For 10 zirconium-doped crystals, change in volume per atom and distance to the site's neighbours were calculated with r2SCAN using the unnamed code. The results are listed below.

| crystal | crystal structure | defect | change in volume (%) | mean distance to neighbours (Å) |
|---|---|---|---|---|
| AuSn | NiAs type | Zr-doped, cell of 32 atoms | -0.213 | 2.84 |
| Y3Sc4N7 | C2/m | Zr-doped, cell of 42 atoms | -0.047 | 2.27 |
| Hf5TiN6 | P-3m1 | Zr-doped, cell of 48 atoms | 0.158 | 2.28 |
| Mg3Nb6O11 | P-3m1 | Zr-doped, cell of 40 atoms | 0.658 | 2.16 |
| CdTe | zinc blende | Zr-doped, cell of 32 atoms | 0.884 | 2.87 |
| Ti3Ta3Al2C4 | P3m1 | Zr-doped, cell of 48 atoms | 0.996 | 2.22 |
| ScTaO4 | P2/c | Zr-doped, cell of 24 atoms | 1.153 | 2.12 |
| ScAl2InN4 | I-4 | Zr-doped, cell of 32 atoms | 1.194 | 2.09 |
| ScAlGaInO6 | R3 | Zr-doped, cell of 40 atoms | 1.196 | 2.13 |
| KNbO3 | Amm2 | Zr-doped, cell of 40 atoms | 1.196 | 2.10 |

The table shows a tendency for distance to the site's neighbours to be smaller where change in volume per atom is larger. The tendency does not hold for Zr-doped CdTe and Zr-doped Y3Sc4N7. With change in volume per atom values of 0.884 % and -0.047 %, the distance to the site's neighbours of Zr-doped CdTe is larger: 2.87 Å against 2.27 Å. The 4 entries that contain oxygen have an average distance to the site's neighbours of 2.13 Å, compared with 2.43 Å for all other entries.